## Values of ionisation energy, band gap and electron affinity in films that contain oxygen

Here are 11 films that contain oxygen with their ionisation energy, band gap and electron affinity. The values were calculated with PBE+D4, using VASP. The structures were not relaxed with the same method. That step had been done with PBEsol beforehand.

```
crystal,crystal structure,film,ionisation energy (eV),band gap (eV),electron affinity (eV)
CaSO4(110),F-43m,9.0 Å,6.650,4.035,2.62
Na2LiN3O6(010),Imm2,5.1 Å,5.039,2.401,2.64
Bi2O3(010),P2_1/c,12.1 Å,5.002,2.155,2.85
Si2N2O(110),Cmc2_1,14.1 Å,6.703,3.741,2.96
Bi2TeO2(101),I4/mmm,7.6 Å,4.076,0.977,3.10
MgZnO2(110),P4/mmm,8.5 Å,4.470,1.281,3.19
CO2(001),P4_12_12,7.0 Å,9.117,5.381,3.74
Ga2O3(0001),R-3c,6.7 Å,7.184,3.149,4.04
GaInO3(0001),R-3,9.4 Å,6.349,1.935,4.41
SiO2(0001),P3_221,5.5 Å,8.249,3.541,4.71
Au2O3(010),Fdd2,12.8 Å,6.496,0.257,6.24
```

The band gap ranges from 0.257 eV for Au2O3(010) up to 5.381 eV for CO2(001). There is a tendency for a larger band gap to go with a higher ionisation energy. It is a tendency, not a strict rule.

Compare Bi2O3(010) with Au2O3(010): the band gap is 2.155 eV for Bi2O3(010) and 0.257 eV for Au2O3(010), so Bi2O3(010) has the larger band gap. Even so, its ionisation energy of 5.002 eV is lower than the 6.496 eV of Au2O3(010). The same kind of exception shows up for CaSO4(110) and Ga2O3(0001). Going by band gap, CaSO4(110) is ahead with 4.035 eV to 3.149 eV, and still its ionisation energy of 6.650 eV is lower than the 7.184 eV we get for Ga2O3(0001).